The following table covers 9 films that contain aluminium. It shows their calculated ionisation energy and band gap, obtained with revPBE in GPAW 26.7.0. The crystal structures were relaxed beforehand with PBE, a different method from the one used for these values.

| crystal | crystal structure | film | ionisation energy (eV) | band gap (eV) |
|---|---|---|---|---|
| AlGa2N3(010) | Imm2 | 14.3 Å | 5.7 | 2.06 |
| AlGa2P2N(100) | Imm2 | 7.3 Å | 5.0 | 0.53 |
| Al2GaAs3(100) | – | 8 Å, As at the surface | 5.2 | 1.19 |
| AlGaAsN(11-20) | R3m | 5.3 Å | 4.6 | 0.57 |
| GaAlSb2(11-20) | R3m | 11.0 Å | 4.4 | 0.67 |
| AlGaSbP(11-20) | P3m1 | 6.2 Å | 5.0 | 0.57 |
| AlInSbP(11-20) | R3m | 4.3 Å | 5.3 | 1.68 |
| Y2Al2SeO5(11-20) | – | 11 Å, Se at the surface | 6.9 | 2.84 |
| AlGa4P5(100) | Imm2 | 5.8 Å | 5.4 | 0.58 |

On the whole, a larger band gap goes with a higher ionisation energy in this table. A few crystals may not follow this. The tendency does not hold everywhere. Take GaAlSb2(11-20) and AlGa2P2N(100). The band gap of GaAlSb2(11-20) is 0.67 eV and that of AlGa2P2N(100) is 0.53 eV, so GaAlSb2(11-20) has the larger band gap. Even so, the ionisation energy of GaAlSb2(11-20) is lower than that of AlGa2P2N(100), 4.4 eV compared with 5.0 eV. The ionisation energy is highest for Y2Al2SeO5(11-20) (6.9 eV) and lowest for GaAlSb2(11-20) (4.4 eV).